Computed gap between filled and empty levels, change in volume per atom, substitution energy and distance to the site's neighbours across lithium-doped crystals

For each of 6 lithium-doped crystals, the gap between filled and empty levels, change in volume per atom, substitution energy and distance to the site's neighbours were calculated with PBEsol, using VASP 6.6.1, and are entered in the table.

```
crystal      crystal structure                      defect  gap between filled and empty levels (eV)  change in volume (%)  substitution energy (eV)  mean distance to neighbours (Å)
MgCd4Te2Se3                 Cm  Li-doped, cell of 30 atoms                                     0.000                 −1.45                    −0.215                           2.5810
Mg2Cd3Te5                  R3m  Li-doped, cell of 30 atoms                                     0.000                 −1.07                     0.912                           2.7115
Mg3Te2Se                  Imm2  Li-doped, cell of 30 atoms                                     0.000                 −0.98                     1.201                           2.6704
Na6S5O                      P3  Li-doped, cell of 36 atoms                                     0.979                 −1.25                    −0.172                           1.9197
AlCuO2                    R-3m  Li-doped, cell of 28 atoms                                     2.096                  0.11                    −1.938                           1.8486
Mg2GaAgS4               Pmn2_1  Li-doped, cell of 32 atoms                                     2.314                 −0.57                    −2.034                           2.4525
```

Most crystals with a larger gap between filled and empty levels have a lower substitution energy, but the trend is not strict. Against the trend, Li-doped Na6S5O has a substitution energy of −0.172 eV, higher than the −0.215 eV of Li-doped MgCd4Te2Se3, even though its gap between filled and empty levels of 0.979 eV is larger than the 0.000 eV of Li-doped MgCd4Te2Se3.

Note on defects: neutral, and energies for atoms swapped with the pure elements.